Results for crystals that contain scandium (elastic constant C13 and volume per atom)

What follows are calculated elastic constant C13 and volume per atom for 9 crystals that contain scandium. I did the calculations in SIESTA at the PBE level. The column with the mean atomic mass is taken from the formula, not from the calculations.

| crystal | C13 (GPa) | volume per atom (Å³) | mean atomic mass (u) |
|---|---|---|---|
| Li6ScPb (R-3m) | 8.0 | 19.8 | 37 |
| ScH2F (P4/mmm) | 8.2 | 15.4 | 16 |
| Sc2Te2Se (P-6m2) | 12.1 | 31.2 | 85 |
| Li6LaSc (R-3m) | 15.6 | 23.0 | 28 |
| CaSc2CO2 (I4/mmm) | 74.9 | 15.2 | 29 |
| ScIn3O6 (R3) | 98.7 | 13.1 | 49 |
| ScGaO3 (R32) | 114.3 | 11.1 | 33 |
| Sc2InN3 (I4/mmm) | 116.8 | 12.2 | 41 |
| ScGaN2 (P4/mmm) | 127.5 | 10.9 | 36 |

There is a loose tendency for crystals with a larger volume per atom to have a lower elastic constant C13. Compare Sc2Te2Se with Li6ScPb. The volume per atom of Sc2Te2Se is 31.2 Å³, that of Li6ScPb 19.8 Å³, but the elastic constant C13 of Sc2Te2Se, 12.1 GPa, is higher than that of Li6ScPb, 8.0 GPa. Take ScH2F and CaSc2CO2: the volume per atom hardly differs (15.4 Å³ against 15.2 Å³), while the elastic constant C13 goes from 8.2 GPa to 74.9 GPa. Among the 3 crystals that contain oxygen, the mean elastic constant C13 is 96.0 GPa, compared with 48.0 GPa for the remaining ones.

The volumes here are from PBE, which usually overestimates them slightly and so underestimates the densities.